### Minimum direct gaps for a set of crystals of space group R3m

Below are minimum direct gaps of 19 crystals of space group R3m, calculated with HSEsol using the unnamed code. Geometries come from a prior relaxation with PBEsol. The mean atomic mass is not a calculated result. It follows from the formula.

\begin{tabular}{lrr}
\hline
crystal & mean atomic mass (u) & minimum direct gap (eV) \\
\hline
Ga4InAs5 & 77 & 0.757 \\
Ga2In3As2P3 & 73 & 0.821 \\
Al2GaInBP5 & 40 & 0.882 \\
Al2Ga3Sb5 & 87 & 1.048 \\
Al3In2Sb5 & 92 & 1.234 \\
CaSbCN & 47 & 1.245 \\
Al4SbAsP2 & 46 & 1.360 \\
Si2Ge3 & 55 & 1.392 \\
Cd4Se3S & 90 & 1.439 \\
Cu4PbP10 & 51 & 1.546 \\
Si3Ge & 39 & 1.786 \\
Al2GaIn2P5 & 51 & 1.902 \\
Sn3CO8 & 41 & 2.013 \\
Al2GaInBN5 & 32 & 2.212 \\
CaAsCN & 35 & 2.229 \\
AlGa3P4 & 45 & 2.586 \\
CaPCN & 24 & 2.598 \\
MgZn3O4 & 36 & 2.707 \\
Mg2Zn2CdS5 & 45 & 2.810 \\
\hline
\end{tabular}

The minimum direct gap is largest for Mg2Zn2CdS5 and smallest for Ga4InAs5, at 2.810 eV and 0.757 eV respectively. Crystals with a higher mean atomic mass mostly have a smaller minimum direct gap. Compare Cu4PbP10 with Al2GaInBP5. Cu4PbP10 has the higher mean atomic mass, 51 u against 40 u, and still its minimum direct gap of 1.546 eV is larger than the 0.882 eV of Al2GaInBP5. The 4 crystals that contain antimony have a mean minimum direct gap of 1.222 eV, the others one of 1.845 eV.